## Calculated ionisation energy, band gap and electron affinity of films with (010) faces

Calculations with LDA, carried out in SIESTA, provided the ionisation energy, band gap and electron affinity of the 10 films with (010) faces given in the table. The crystal structures were relaxed beforehand with r2SCAN.

\begin{tabular}{lrrrrr}
\hline
crystal & crystal structure & film & ionisation energy (eV) & band gap (eV) & electron affinity (eV) \\
\hline
GaIn2Sb3(010) & Imm2 & 13.5 Å & 4.52 & 0.290 & 4.232 \\
TlAgTe(010) & Pnma & 4.8 Å & 3.94 & 0.466 & 3.474 \\
Si5Sn(010) & Imm2 & 11.9 Å, H-capped & 4.35 & 0.554 & 3.796 \\
Na2CuF4(010) & P2\_1/c & 4.6 Å & 5.70 & 0.874 & 4.825 \\
GaIn2AsP2(010) & Cc & 12.3 Å & 5.20 & 1.060 & 4.139 \\
Cd5HgS6(010) & Cm & 18.9 Å & 5.89 & 1.092 & 4.797 \\
Ag2SO4(010) & Fddd & 11.3 Å & 6.33 & 1.221 & 5.113 \\
AlGa4InN6(010) & Cm & 4.9 Å & 5.89 & 1.241 & 4.650 \\
ZnCdSeS(010) & Pmc2\_1 & 7.0 Å & 6.06 & 1.854 & 4.207 \\
ScAlN2(010) & Pna2\_1 & 6.8 Å & 4.70 & 2.664 & 2.040 \\
\hline
\end{tabular}

Where the ionisation energy is higher, the electron affinity is mostly larger too. One deviation from the trend is found when ZnCdSeS(010) is compared with Na2CuF4(010): with a higher ionisation energy (6.06 eV against 5.70 eV), ZnCdSeS(010) nevertheless has an electron affinity that is smaller (4.207 eV against 4.825 eV).

The largest electron affinity in the table is found for Ag2SO4(010), at 5.113 eV, and the smallest for ScAlN2(010), at 2.040 eV. Averaged over the 3 crystals that contain sulfur, the electron affinity is 4.706 eV. For the other crystals, the average is 3.879 eV.